Calculated Poisson's ratio and minimum optical phonon frequency for crystals that contain germanium

Each row gives Poisson's ratio and minimum optical phonon frequency for one of 16 crystals that contain germanium. The numbers were calculated with PET-MAD-S 1.6, using UPET 0.3.1.

\begin{tabular}{lrrr}
\hline
crystal & structure & Poisson's ratio & min. optical phonon at Γ (cm⁻¹) \\
\hline
ZrWGe4 & P2 & 0.2133 & 86.56 \\
Si7Ge3C4 & R3m & 0.2460 & 62.84 \\
Ta2Si3Ge & P4mm & 0.1704 & 125.52 \\
Ge3SeS2 & P-3m1 & 0.2386 & -133.30 \\
NbW2SiGe5 & Cm & 0.1666 & 140.70 \\
GeSnPb2 & R3m & 0.3285 & 27.08 \\
Ge7Pb3 & Cm & 0.2936 & 21.91 \\
WGe2 & I4/mmm & 0.1825 & 168.10 \\
GePb4C3 & Amm2 & 0.2915 & 35.73 \\
Si4GeC5 & R3m & 0.1701 & 133.69 \\
Ge7Te6Se & R3 & 0.1940 & 63.37 \\
Ge5SnN8 & I-4 & 0.2852 & 116.67 \\
ZrTiSi2Ge2 & F222 & 0.2171 & 97.80 \\
MgGePb2N4 & I-4 & 0.3938 & 91.35 \\
Th2SiGe & Pmc2\_1 & 0.2863 & 73.17 \\
Hf3Ge3N8 & C2 & 0.3291 & 58.21 \\
\hline
\end{tabular}

In this table, the minimum optical phonon frequency tends to drop as the Poisson's ratio rises. MgGePb2N4 and Ge3SeS2 go against this tendency. MgGePb2N4 has the higher Poisson's ratio (0.3938 against 0.2386), but its minimum optical phonon frequency is higher (91.35 cm⁻¹ against -133.30 cm⁻¹). Ge5SnN8 and Ge7Te6Se are another exception. Ge5SnN8 has the higher Poisson's ratio, with 0.2852 against 0.1940. Yet its minimum optical phonon frequency is higher, with 116.67 cm⁻¹ against 63.37 cm⁻¹. Averaged over the 3 crystals that contain tungsten, the minimum optical phonon frequency is 131.79 cm⁻¹. For the rest it is 59.54 cm⁻¹. Of all entries, WGe2 has the highest minimum optical phonon frequency, 168.10 cm⁻¹. Ge3SeS2 has the lowest one, -133.30 cm⁻¹.

A negative frequency in the table below is an imaginary one. Its presence tells us the structure cannot stay in this form.